The formation energy, bulk modulus, mean nearest-neighbour distance and Young's modulus given here for 13 crystals of space group Pm are calculated values (PET-MAD-S 1.6+D3(BJ), UPET).

```
crystal        formation energy (eV/atom)  bulk modulus (GPa)  mean nearest-neighbour distance (Å)  Young's modulus (GPa)
Bi4S4BrCl3                         -0.860               24.90                                2.715                   31.1
La2Br5Cl                           -2.584               33.80                                3.049                   42.5
Bi3SbTe3Se3                        -0.307               32.25                                2.927                   44.1
MgZn2CdTe4                         -0.677               43.27                                2.669                   46.2
Bi2Sb2TeSe3S2                      -0.344               34.35                                2.788                   46.9
Mg3CdSe2S2                         -1.391               54.58                                2.490                   47.7
Ba5Sr3Zn4S12                       -2.068               49.50                                2.588                   73.9
In4AsP3                            -0.353               64.82                                2.553                   74.9
Al6SbAsP4                          -0.571               72.87                                2.392                  104.3
Al4AsP3                            -0.677               80.51                                2.371                  116.7
Ga4AsP3                            -0.484               77.94                                2.358                  119.5
Y3Sc2InN6                          -1.778              168.00                                2.299                  281.3
Si8GeSnC10                         -0.118              201.90                                1.891                  382.1
```

The bulk modulus ranges from 24.90 GPa for Bi4S4BrCl3 to 201.90 GPa for Si8GeSnC10. For most pairs of crystals in the table, the one with the higher bulk modulus also has the higher Young's modulus. Although the bulk modulus of La2Br5Cl (33.80 GPa) is higher than that of Bi3SbTe3Se3 (32.25 GPa), the Young's modulus of La2Br5Cl (42.5 GPa) is lower than that of Bi3SbTe3Se3 (44.1 GPa).